## Density, volume per atom and band gap for crystals of space group P6_3/mmc

This table holds density, volume per atom and band gap of 16 crystals of space group P6_3/mmc, all worked out by calculation in CP2K 2026.2 with PBE+D3.

```
crystal,density (g/cm³),volume per atom (Å³),band gap (eV)
Au2Bi,15.22,21.9,0.00
AgBiO2,7.60,19.1,0.67
ZnSn3,6.94,25.2,0.00
GaInO3,6.46,12.0,1.30
SrIn3,6.25,28.7,0.00
AlAgO2,6.22,11.1,1.46
MgSn3,6.07,26.0,0.00
LaAgO2,5.89,19.7,2.75
GaInTe3,5.78,32.6,0.00
GaInSe3,5.52,25.4,0.00
InTe,5.48,36.7,0.16
LaAs,4.99,35.6,0.00
SrO,4.20,20.5,2.64
LiCuS,3.95,14.4,0.93
NaS,2.08,22.0,1.21
SrCa3,1.87,46.3,0.00
```

Broadly, as the band gap rises here, the volume per atom falls. InTe goes against this. Its band gap is larger than that of Au2Bi (0.16 eV against 0.00 eV), yet its volume per atom is larger (36.7 Å³ against 21.9 Å³). LaAgO2 and GaInO3 give one more counter-example. With the larger band gap of the two, 2.75 eV against 1.30 eV, LaAgO2 still has the larger volume per atom: 19.7 Å³ against 12.0 Å³.

As a rule, PBE+D3 underestimates band gaps relative to measurement.